**Computed degree of spin polarisation near the Fermi level and maximum atomic spin moment for crystals of three elements**

The table lists the degree of spin polarisation near the Fermi level and maximum atomic spin moment of 14 crystals of three elements, calculated with revTPSS in VASP 6.6.1.

```
crystal                    degree of spin polarisation (%)  max. spin moment of an atom (μB)
MnCoTe (half-Heusler)                                99.98                             3.552
Fe2CoSi (F-43m)                                      68.50                             2.626
BaRuO3 (cubic perovskite)                            21.80                             1.472
CoNiB (Fmmm)                                         25.47                             0.743
NbVN2 (P4/mmm)                                       29.78                             1.181
Fe3PdN (Pm-3m)                                       68.90                             2.610
Fe2CoPb (F-43m)                                      43.44                             2.735
TaCrN2 (P4/mmm)                                       9.89                             2.502
LaFeO3 (cubic perovskite)                            60.86                             2.551
CoNiRu (Cm)                                          14.66                             1.564
MnCoS (half-Heusler)                                 99.50                             3.441
ZrRu2N3 (I4/mmm)                                     27.67                             0.582
TaVN2 (P4/mmm)                                       27.23                             1.288
Fe3RhN (Pm-3m)                                       43.91                             2.608
```

In most cases, the degree of spin polarisation near the Fermi level is higher where the maximum atomic spin moment is larger. TaCrN2 departs from this trend: its maximum atomic spin moment of 2.502 μB exceeds the 0.582 μB of ZrRu2N3, yet its degree of spin polarisation near the Fermi level of 9.89 % is lower than the 27.67 % of ZrRu2N3. A further exception is CoNiRu: its maximum atomic spin moment is larger than that of NbVN2 (1.564 μB against 1.181 μB), yet its degree of spin polarisation near the Fermi level is lower (14.66 % against 29.78 %). The mean maximum atomic spin moment is 1.206 μB among the 3 crystals that contain ruthenium and 2.349 μB among the others.